**Results for point defects in crystals that contain manganese: maximum gap near the Fermi level and maximum atomic spin moment**

The following values are calculated, not measured: maximum gap near the Fermi level and maximum atomic spin moment for 7 point defects in crystals that contain manganese, obtained with LDA in CP2K 2026.2. Structural relaxation was carried out separately, with PBEsol, prior to these calculations.

```
crystal  crystal structure                                                                  defect  max. gap near the Fermi level (eV)  max. spin moment of an atom (μB)
MnS                   R-3m                                               O-doped, cell of 28 atoms                                0.58                              4.37
Cs2MnS2               Ibam                                                                 12.5% P                                0.45                              4.56
MnTe                Cmc2_1                                        N interstitial, cell of 33 atoms                                0.52                              4.52
MgMn4O6                P-1                                        F interstitial, cell of 34 atoms                                0.32                              4.52
MnO                   R-3m  Mn vacancy, −3.6% biaxial strain in the (0001) plane, cell of 27 atoms                                0.65                              4.55
Mn2SeS                R-3m                                            Se vacancy, cell of 27 atoms                                0.66                              4.31
MnZnO3                 R32                                              La-doped, cell of 40 atoms                                0.79                              2.73
```

Crystals with a larger maximum gap near the Fermi level tend to have a smaller maximum atomic spin moment, although the trend is not strict. One departure from the trend: the Mn vacancy in MnO has a larger maximum gap near the Fermi level than the N interstitial in MnTe (0.65 eV versus 0.52 eV), while its maximum atomic spin moment is larger (4.55 μB versus 4.52 μB). The largest maximum gap near the Fermi level in the table belongs to La-doped MnZnO3 (0.79 eV), and the smallest to the F interstitial in MgMn4O6 (0.32 eV).